Densities of states near the Fermi level of crystals of two elements

The table lists densities of states near the Fermi level for 9 crystals of two elements, calculated with r2SCAN in VASP. Structural relaxation preceded these calculations and was done with PBEsol. The mean atomic mass is derived from the formula rather than computed.

```
crystal,mean atomic mass (u),DOS within 0.2 eV of the Fermi level (states/eV per atom)
TiAl2 (P-3m1),33.94,0.859
Si3Sn (Pmma),50.74,0.122
FeCu (P4/mmm),59.70,0.480
ZrS (rock salt),61.64,0.594
Zr3O (P6_322),72.42,0.617
CsRb3 (Fm-3m),97.33,0.881
WC (WC type),97.93,0.133
LaPd5 (P6/mmm),111.83,0.791
W3Mo2 (C2/m),148.68,0.446
```

The density of states near the Fermi level varies without clear regard to the mean atomic mass. With almost equal mean atomic mass, 97.33 u for CsRb3 and 97.93 u for WC, the two differ clearly in density of states near the Fermi level: 0.881 states/eV per atom against 0.133 states/eV per atom. The density of states near the Fermi level ranges from 0.122 states/eV per atom for Si3Sn to 0.881 states/eV per atom for CsRb3.